# Values of elastic constant C33, elastic constant C44, Young's modulus and elastic constant C12 in crystals of space group I4mm

Calculations with MACE-MPA-0, run in MACE, provide the elastic constant C33, elastic constant C44, Young's modulus and elastic constant C12 of the 11 crystals of space group I4mm below.

\begin{tabular}{lrrrr}
\hline
crystal & C33 (GPa) & C44 (GPa) & Young's modulus (GPa) & C12 (GPa) \\
\hline
KNa2CuO2 & 52.6 & 1 & 22 & 16 \\
HfNbPb2O6 & 137.4 & 20 & 93 & 106 \\
CeGaNi2As & 142.4 & 33 & 90 & 60 \\
Al2NiAgRu & 149.8 & 68 & 104 & 105 \\
CuSnO2 & 170.2 & 24 & 85 & 104 \\
CoPtRuSi6 & 203.5 & 47 & 71 & 118 \\
Sr3VMoO7 & 217.2 & 56 & 154 & 86 \\
Nb2VCN2 & 366.7 & 81 & 289 & 258 \\
MoSiGe & 372.0 & 127 & 344 & 116 \\
Ta2VSiC2 & 413.2 & 67 & 256 & 193 \\
TiTa3VC5 & 690.9 & 181 & 529 & 242 \\
\hline
\end{tabular}

The Young's modulus ranges from 22 GPa for KNa2CuO2 to 529 GPa for TiTa3VC5. Crystals with a higher elastic constant C44 tend to have a higher Young's modulus as well, though not in every case.

Compared with HfNbPb2O6, CoPtRuSi6 has a higher elastic constant C44 (47 GPa against 20 GPa) and still a Young's modulus that is lower (71 GPa against 93 GPa). Among the crystals that contain carbon, 3 in number, the Young's modulus averages 358 GPa. Among the rest it averages 120 GPa.

Whether all of these crystals can be made does not follow from such calculations. Some exist only on paper.